Calculated electron affinity and surface energy for films that contain strontium

Here we report the electron affinity and surface energy for 11 films that contain strontium, all calculated with HSE06 using the unnamed plane-wave code.

```
crystal            crystal structure    film  electron affinity (eV)  surface energy (J/m²)
SrB2C2(100)                   I4/mcm  10.8 Å                   3.012                  1.965
Sr2ZnAsP(110)                 Cmc2_1  12.2 Å                   1.733                  0.901
Sr2ZnCu2S2O2(100)             I4/mmm   6.0 Å                   2.848                  0.832
SrMg2As2(11-20)                P-3m1   4.4 Å                   2.673                  0.746
Sr2MgSb2(100)                 Cmc2_1   4.7 Å                   2.974                  0.679
SrGeF6(110)                    Fm-3m  14.9 Å                   2.522                  0.552
Sr2NF(001)                     Fd-3m   5.3 Å                   1.385                  0.468
SrCu2SiS4(100)                 I-42m  15.3 Å                   3.054                  0.369
Ba2SrS3(010)                    Immm   9.3 Å                   1.677                  0.342
SrAlGaS4(100)                 P4/nbm  11.0 Å                   3.172                  0.235
SrAlGaSe4(100)                P4/nbm   3.8 Å                   2.998                  0.224
```

The surface energy ranges from 0.224 J/m² for SrAlGaSe4(100) to 1.965 J/m² for SrB2C2(100). In these data, the electron affinity does not follow the surface energy in any clear way.